# Tellurium vacancies in crystals that contain sulfur, gap between filled and empty levels and defect formation energy

The numbers in this table are calculated, not measured: gap between filled and empty levels and defect formation energy for 8 tellurium vacancies in crystals that contain sulfur, from PBEsol runs in GPAW 26.7.0.

| crystal | crystal structure | defect | gap between filled and empty levels (eV) | defect formation energy (eV) |
|---|---|---|---|---|
| Hf4Te4SeS3 | – | Te vacancy (site 2 of 2), sheet, cell of 35 atoms | 0.00 | 2.208 |
| Ge2TeS | Cm | Te vacancy (site 2 of 2), cell of 31 atoms | 0.00 | 1.676 |
| Sn2TeS3 | R-3m | Te vacancy, cell of 23 atoms | 0.12 | 0.695 |
| Sb4Te4SeS | – | Te vacancy (site 1 of 4), sheet, cell of 19 atoms | 0.15 | 1.662 |
| Zn2TeS | P3m1 | Te vacancy (site 3 of 3), cell of 35 atoms | 0.29 | 2.529 |
| Ge3TeSeS | P3m1 | Te vacancy, cell of 23 atoms | 0.33 | 1.917 |
| Ge3Te2S | Cm | Te vacancy (site 2 of 2), cell of 23 atoms | 0.38 | 2.168 |
| Ga2TeS2 | I4_1md | Te vacancy, cell of 29 atoms | 1.72 | 2.052 |

Sorting by gap between filled and empty levels leaves the defect formation energy column without any clear trend. The defect formation energy of the Te vacancy in Zn2TeS is highest in the table at 2.529 eV, while that of the Te vacancy in Sn2TeS3 is lowest at 0.695 eV.

For the record: neutral defects only, and the energies assume atoms are exchanged with the pure elements.